Elemental crystals: calculated density and volume per atom

Here we give the density and volume per atom for 19 elemental crystals. These are calculated values, obtained with PBE+SOC in the unnamed plane-wave code.

| crystal | density (g/cm³) | volume per atom (Å³) |
|---|---|---|
| Au (fcc) | 18.4 | 17.8 |
| Eu (Pm-3m) | 5.9 | 42.6 |
| Y (hcp) | 4.5 | 32.9 |
| Y (fcc) | 4.5 | 32.5 |
| La (bcc) | 6.1 | 37.7 |
| Sn (I4_1/amd) | 6.9 | 28.4 |
| W (bcc) | 18.9 | 16.1 |
| As (diamond) | 4.4 | 28.5 |
| C (P6_3/mmc) | 3.5 | 5.7 |
| Mg (bcc) | 1.8 | 22.9 |
| Ba (fcc) | 3.6 | 63.6 |
| Au (diamond) | 11.4 | 28.7 |
| Ba (bcc) | 3.6 | 63.0 |
| Cr (hcp) | 7.2 | 11.9 |
| Cd (Pm-3m) | 7.0 | 26.8 |
| La (hcp) | 6.2 | 37.5 |
| Y (bcc) | 4.5 | 32.9 |
| Al (fcc) | 2.7 | 16.5 |
| In (hcp) | 6.9 | 27.7 |

The density and the volume per atom appear to vary independently here. The density of a crystal is its mean atomic mass divided by its volume per atom. With the mass in u and the volume in Å³, multiplying by 1.6605 gives the density in g/cm³. Of all the crystals in the table, Ba (fcc) has the largest volume per atom (63.6 Å³) and C has the smallest volume per atom (5.7 Å³).